I calculated volume per atom and Poisson's ratio for 19 crystals of three elements with optB88-vdW, using SIESTA. The results are collected in the table below.

```
crystal   structure  volume per atom (Å³)  Poisson's ratio
Mg3ZnO4      P4/mmm                 9.749            0.209
ZrHf2Se6      P-31m                25.739            0.232
Sr2NF          R-3m                18.899            0.235
WMoTe4        P-6m2                26.872            0.236
BaAgAs        P-6m2                28.149            0.257
Al4PN3           Cm                13.037            0.259
Zn4Se3S       Pm-3m                18.989            0.268
CdPSe3          R-3                24.886            0.286
GeSeS          P2/m                22.026            0.288
LiBiCl4        C2/m                25.024            0.292
TaBiBr8        P2/m                31.811            0.301
V6NiCu         Pm-3                12.851            0.305
TiCo2Sn     Heusler                14.096            0.317
SrYPb6        Fm-3m                30.817            0.355
SrPbF4         R-3m                16.758            0.355
YAlN2          P3m1                14.469            0.359
AgBiCl4        C2/m                26.563            0.360
YGaN2          R-3m                12.336            0.387
Li2AgI3      Cmc2_1                34.265            0.408
```

The largest value of Poisson's ratio in this set, 0.408, is that of Li2AgI3. The smallest, 0.209, is that of Mg3ZnO4. Comparing the Poisson's ratio with the volume per atom, I find no consistent pattern.